# Table of density of states near the Fermi level and defect formation energy for silicon vacancies in crystals that contain silicon

The density of states near the Fermi level and defect formation energy shown here for 10 silicon vacancies in crystals that contain silicon come from PBEsol calculations run in VASP.

```
crystal     crystal structure                                                           defect  DOS within 0.4 eV of the Fermi level (states/eV per atom)  defect formation energy (eV)
CoNi3Si8                 Cmmm       Si vacancy (next to 2 Co, 2 Ni and 6 Si), cell of 23 atoms                                                       0.27                           1.9
Si6GeSn2C7               P3m1                       Si vacancy (site 1 of 6), cell of 47 atoms                                                       0.19                           6.8
Ti2WMoSi4                Pmm2  Si vacancy (next to 2 Mo, 6 Si, 2 Ti and 2 W), cell of 31 atoms                                                       0.55                           3.0
NiPtSi2                Pmc2_1       Si vacancy (next to 4 Ni, 2 Pt and 2 Si), cell of 31 atoms                                                       0.26                           1.7
ZrTiSi4                  F222       Si vacancy (next to 9 Si, 2 Ti and 3 Zr), cell of 35 atoms                                                       0.42                           2.7
ZrTiSi2                Pmn2_1       Si vacancy (next to 2 Si, 4 Ti and 3 Zr), cell of 31 atoms                                                       0.52                           3.1
Sr5Si3                 I4/mcm                       Si vacancy (8-fold site), cell of 31 atoms                                                       0.49                           1.6
SiGe2Sn                   R3m                                     Si vacancy, cell of 27 atoms                                                       0.22                           0.8
Pd6Si2Ge                   P3                       Si vacancy (site 2 of 2), cell of 26 atoms                                                       0.35                           2.9
VW4Si7Ge3                  Cm                       Si vacancy (site 4 of 7), cell of 29 atoms                                                       0.39                           2.9
```

The highest density of states near the Fermi level in the table belongs to the Si vacancy in Ti2WMoSi4 (0.55 states/eV per atom), the lowest to the Si vacancy in Si6GeSn2C7 (0.19 states/eV per atom). Across the table, knowing the density of states near the Fermi level of a crystal says little about its defect formation energy. A mean density of states near the Fermi level of 0.50 states/eV per atom is found for the 3 crystals that contain titanium, against 0.31 states/eV per atom for the others.